**Calculated density, mean nearest-neighbour distance and density of states near the Fermi level of crystals of space group P-4m2**

Runs with PBE in GPAW 26.7.0 give the density, mean nearest-neighbour distance and density of states near the Fermi level of 11 crystals of space group P-4m2 shown below. The mean atomic mass is not a calculated result. It follows from the formula.

```
crystal	density (g/cm³)	mean atomic mass (u)	mean nearest-neighbour distance (Å)	DOS within 0.2 eV of the Fermi level (states/eV per atom)
SiGe2C	4.547	46	2.17	0.1
GeSn2Pb	6.173	129	2.79	0.2
SnPb3	7.372	185	2.99	0.2
LiAuPbN2	9.310	88	2.30	0.3
BSbP2	4.423	49	2.21	0.3
Cu2NF	5.485	40	1.96	0.3
GaSbAs2	4.866	85	2.60	0.5
Zr2Al3Tl3	8.657	110	3.04	0.5
KCuMoN2	4.508	45	2.21	0.6
NaW7	16.478	164	2.62	0.6
NiIrRu2Ge2	11.646	100	2.45	1.3
```

Sorting by density roughly sorts by mean atomic mass too: the higher the density, the higher the mean atomic mass, on the whole. Compare LiAuPbN2 with GeSn2Pb: the density of LiAuPbN2 is higher at 9.310 g/cm³ (against 6.173 g/cm³), but its mean atomic mass of 88 u is lower than the 129 u of GeSn2Pb. The volume per atom explains why GeSn2Pb is less dense than LiAuPbN2 despite its heavier atoms. It reaches 34.788 Å³ for GeSn2Pb and only 15.664 Å³ for LiAuPbN2. Density is mean atomic mass divided by this volume, so the volume difference decides the result. Of all entries, NaW7 has the highest density, 16.478 g/cm³, and BSbP2 the lowest, 4.423 g/cm³.